The table below lists the distance to the site's neighbours, density of states near the Fermi level and change in volume per atom of 17 point defects in crystals that contain zirconium, all calculated with PBE in the unnamed code.

<table>
<tr><th>crystal</th><th>crystal structure</th><th>defect</th><th>mean distance to neighbours (Å)</th><th>DOS within 0.4 eV of the Fermi level (states/eV per atom)</th><th>change in volume (%)</th></tr>
<tr><td>ZrOs</td><td>CsCl type</td><td>6.25% Co</td><td>2.820</td><td>0.27</td><td>-0.33</td></tr>
<tr><td>Zr2Hf3N5</td><td>R-3m</td><td>C-doped, cell of 30 atoms</td><td>2.260</td><td>0.30</td><td>0.52</td></tr>
<tr><td>Zr5C2N3</td><td>R-3m</td><td>Cl-doped, cell of 40 atoms</td><td>2.523</td><td>0.29</td><td>1.84</td></tr>
<tr><td>Zr3Hf2N5</td><td>R-3m</td><td>As-doped, cell of 30 atoms</td><td>2.549</td><td>0.33</td><td>4.51</td></tr>
<tr><td>ZrHfTi2W8</td><td>P3m1</td><td>25% Nb</td><td>3.155</td><td>0.59</td><td>0.14</td></tr>
<tr><td>Zr2Ni</td><td>I4/mcm</td><td>25% Ag</td><td>2.834</td><td>1.24</td><td>4.14</td></tr>
<tr><td>Zr2HfTiSi4</td><td>Pm</td><td>25% Nb</td><td>2.688</td><td>0.38</td><td>-1.89</td></tr>
<tr><td>Zr4HfTiN6</td><td>Cm</td><td>8.33% Se</td><td>2.512</td><td>0.34</td><td>6.08</td></tr>
<tr><td>ZrTiN2</td><td>R-3m</td><td>25% Hf</td><td>2.238</td><td>0.37</td><td>2.62</td></tr>
<tr><td>Zr2CrB2</td><td>P4/mbm</td><td>Hf-doped, cell of 30 atoms</td><td>2.636</td><td>0.69</td><td>-0.28</td></tr>
<tr><td>ZrPt3Si4</td><td>Pm</td><td>Ge-doped, cell of 32 atoms</td><td>2.771</td><td>0.48</td><td>0.75</td></tr>
<tr><td>Zr2Co6Cu6P7</td><td>Pm</td><td>14.3% C</td><td>2.291</td><td>0.53</td><td>-1.84</td></tr>
<tr><td>Zr3CN2</td><td>C2/m</td><td>B-doped, cell of 24 atoms</td><td>2.336</td><td>0.28</td><td>0.96</td></tr>
<tr><td>ZrHfTiN3</td><td>Imm2</td><td>O-doped, cell of 30 atoms</td><td>2.335</td><td>0.40</td><td>0.29</td></tr>
<tr><td>ZrCo6Ge6</td><td>P6/mmm</td><td>Si-doped, cell of 39 atoms</td><td>2.375</td><td>0.74</td><td>-0.49</td></tr>
<tr><td>ZrHfNbN3</td><td>Imm2</td><td>11.1% Ta</td><td>2.229</td><td>0.35</td><td>-0.04</td></tr>
<tr><td>Zr3TiN4</td><td>P4/mmm</td><td>Hf-doped, +0.75% biaxial strain in the (001) plane, cell of 32 atoms</td><td>2.263</td><td>0.39</td><td>-0.07</td></tr>
</table>

The largest distance to the site's neighbours in the table belongs to ZrHfTi2W8 with 25% Nb (3.155 Å). The smallest belongs to ZrHfNbN3 with 11.1% Ta (2.229 Å). In this table I can't see any clear relation between distance to the site's neighbours and density of states near the Fermi level.

The mean distance to the site's neighbours is 2.361 Å for the 9 crystals that contain nitrogen and 2.696 Å for all the others. Although ZrOs with 6.25% Co and Zr2Ni with 25% Ag nearly match in distance to the site's neighbours (2.820 Å, 2.834 Å), their density of states near the Fermi level values of 0.27 states/eV per atom and 1.24 states/eV per atom are clearly apart.